## Table of bulk modulus, shear modulus and formation energy for crystals that contain gallium

The bulk modulus, shear modulus and formation energy of 6 crystals that contain gallium were calculated with MACE-MPA-0, using MACE, and are collected in the table.

```
crystal      structure  bulk modulus (GPa)  shear modulus (GPa)  formation energy (eV/atom)
Ga7As3P4           R3m               75.08                 39.8                       -0.39
Al3Ga3As4P2     Pmn2_1               79.22                 38.1                       -0.45
GaNi3Bi          P-6m2              112.20                 31.0                        0.05
Ga2InBiO6        P-3m1              153.51                 59.8                       -1.73
MgGa4CdO8          R3m              155.46                 56.0                       -2.00
YGaO3             Pnma              178.25                 81.7                       -2.85
```

The highest formation energy belongs to GaNi3Bi (0.05 eV/atom) and the lowest to YGaO3 (-2.85 eV/atom). Crystals with a higher formation energy mostly have a lower shear modulus. Ga7As3P4 and Al3Ga3As4P2 go against this: Ga7As3P4 has the higher formation energy (-0.39 eV/atom against -0.45 eV/atom), yet its shear modulus is higher (39.8 GPa against 38.1 GPa). Splitting the table, the 3 crystals that contain oxygen average -2.19 eV/atom in formation energy, while the others average -0.26 eV/atom. Calculations of this sort leave open whether all these crystals can be made. Some have so far existed only on paper.